### On the Fermi velocity and density of states near the Fermi level of crystals of space group P4/mmm that contain nitrogen

For 10 crystals of space group P4/mmm that contain nitrogen, the Fermi velocity and density of states near the Fermi level were calculated with LDA using FLEUR MaX-R8.1, and the results are given in the following table. Prior to these calculations, PBE had been used to relax the crystal structures. The mean atomic mass did not come from the calculations. It was obtained directly from the formula of each crystal.

```
crystal  mean atomic mass (u)  mean Fermi velocity (×10⁵ m/s)  DOS within 0.2 eV of the Fermi level (states/eV per atom)
ScBN2                   20.95                             4.6                                                      0.168
ZrHfN2                  74.43                             9.9                                                      0.318
TiMoN2                  42.96                             5.3                                                      0.595
HfMoN2                  75.61                             5.0                                                      0.646
ZrMoN2                  53.80                             4.9                                                      0.658
WMoN2                   76.95                             5.3                                                      0.764
VCrN2                   32.74                             3.2                                                      0.784
HfVN2                   64.36                             4.1                                                      0.795
VWN2                    65.70                             4.1                                                      0.820
VMoN2                   43.73                             3.8                                                      0.867
```

Of the crystals in the table, ZrHfN2 had the highest Fermi velocity, at 9.9 ×10⁵ m/s, and VCrN2 the lowest, at 3.2 ×10⁵ m/s. A lower Fermi velocity was usually found in the crystals whose density of states near the Fermi level was higher. Compared with ScBN2, WMoN2 had a higher density of states near the Fermi level, 0.764 states/eV per atom against 0.168 states/eV per atom, and yet a higher Fermi velocity, 5.3 ×10⁵ m/s against 4.6 ×10⁵ m/s, contrary to the tendency. Another such case was found for VWN2 and VCrN2. Of the two, VWN2 had the higher density of states near the Fermi level, at 0.820 states/eV per atom compared with 0.784 states/eV per atom for VCrN2, but its Fermi velocity was higher, at 4.1 ×10⁵ m/s against 3.2 ×10⁵ m/s. For the 4 crystals in the table that contain vanadium, the Fermi velocity averaged 3.8 ×10⁵ m/s. The remaining crystals averaged 5.8 ×10⁵ m/s. Along the series VCrN2 3.2 ×10⁵ m/s, VMoN2 3.8 ×10⁵ m/s, VWN2 4.1 ×10⁵ m/s, where one element was exchanged for its heavier neighbour in the group, the Fermi velocity rose throughout.